The table below lists the band gaps of 17 crystals that contain sulfur, as they were calculated with PBEsol+U in VASP. The atomic positions and cells had been relaxed with r2SCAN before the present calculations were made. No calculation was needed for the mean atomic mass, which was obtained from the formula of each crystal.

| crystal | structure | mean atomic mass (u) | band gap (eV) |
|---|---|---|---|
| Cd4Hg2Se3S3 | P3m1 | 98.7 | 0.00 |
| Cd2SeS | R3m | 84.0 | 0.59 |
| Zn2Cd4Se3S3 | P3m1 | 76.1 | 0.71 |
| Zn4TeSe2S | Cm | 72.4 | 1.07 |
| InCuSeS | Cc | 72.3 | 0.22 |
| ZnIn4P4S | R3m | 68.1 | 0.52 |
| In2Cu2SeS3 | C2 | 66.5 | 0.28 |
| NiWS4 | P2/c | 61.8 | 0.00 |
| CuInS2 | I-42d | 60.6 | 0.37 |
| CdZnS2 | Pmn2_1 | 60.5 | 1.51 |
| Zn2SeS | R3m | 60.4 | 1.77 |
| Zn5CdS6 | P3m1 | 52.6 | 1.62 |
| ZnS | R3m | 48.7 | 2.54 |
| RbCr5S8 | C2/m | 43.0 | 0.68 |
| Mg2SeS | R3m | 39.9 | 2.64 |
| K2MnS2 | Ibam | 39.5 | 1.99 |
| Li2MgSnS4 | Pc | 35.6 | 2.52 |

Averaged over the 4 crystals that contain indium, the band gap came to 0.35 eV, against 1.36 eV for the remaining crystals. In most cases, a crystal with a larger band gap than another had a lower mean atomic mass. An exception was found in Cd2SeS and NiWS4. Although the band gap was larger for Cd2SeS (0.59 eV) than for NiWS4 (0.00 eV), the mean atomic mass of Cd2SeS was higher: 84.0 u against 61.8 u.